The maximum shift of a host atom and outward shift of the neighbours of some point defects in crystals that contain tantalum

This table covers 17 point defects in crystals that contain tantalum. For each one it gives the maximum shift of a host atom and outward shift of the neighbours. We calculated these with PBEsol, using VASP.

```
crystal    crystal structure                                                                                         defect  max. shift of a host atom (Å)  mean outward shift of neighbours (Å)
Ba4Ta2O9              P6_3/m                                                     Ba vacancy (site 3 of 3), cell of 29 atoms                           1.27                                -0.062
Na2TaNbO6                 C2                                                     Na vacancy (site 2 of 2), cell of 29 atoms                           0.51                                -0.038
TaAgO3                  R-3c                                                            Ag-on-Ta antisite, cell of 40 atoms                           0.18                                 0.092
Mg4Ta2Se9              P-3c1                                                     Mg vacancy (site 1 of 2), cell of 29 atoms                           0.16                                -0.003
TaCrMo2N4              P-6m2                                                                   Cr vacancy, cell of 31 atoms                           0.16                                 0.056
Ta6CN2                  P312                                                                   Ta vacancy, cell of 26 atoms                           0.16                                 0.013
TiTaAl4                 Imma                                                     Al vacancy (site 1 of 4), cell of 23 atoms                           0.14                                -0.049
ScTaC2                  Pmmn                                            C vacancy (next to 4 Sc and 2 Ta), cell of 31 atoms                           0.13                                 0.073
TaCo6W                P4/mmm  Co vacancy (next to 8 Co and 4 Ta), −3.6% biaxial strain in the (001) plane, cell of 31 atoms                           0.10                                -0.025
TiTaWC3                 Imm2                                                      C vacancy (site 3 of 3), cell of 29 atoms                           0.10                                 0.083
Ta2AsP                  Imm2                                            Ta vacancy (next to 4 As and 2 P), cell of 35 atoms                           0.10                                -0.077
ZrTa2C3                P-3m1                                                      C vacancy (site 3 of 4), cell of 35 atoms                           0.08                                 0.080
ZrTaC2                  R-3m                                                                   Zr vacancy, cell of 27 atoms                           0.08                                 0.053
TaB2                  P6/mmm                                                                    B vacancy, cell of 23 atoms                           0.03                                -0.021
Ta3CN2                  Pmm2                                                C-on-N antisite (site 3 of 3), cell of 24 atoms                           0.03                                 0.001
YTaW4                  F-43m                                                             Ta-on-W antisite, cell of 24 atoms                           0.02                                 0.020
TaWMo2P4                Amm2                                               W-on-Mo antisite (site 1 of 2), cell of 24 atoms                           0.01                                 0.003
```

In the table, the outward shift of the neighbours ranges from -0.077 Å for the Ta vacancy in Ta2AsP to 0.092 Å for the Ag-on-Ta antisite in TaAgO3. So the Ag-on-Ta antisite in TaAgO3 has the largest outward shift of the neighbours and the Ta vacancy in Ta2AsP the smallest outward shift of the neighbours. We see no clear link between the outward shift of the neighbours and the maximum shift of a host atom here.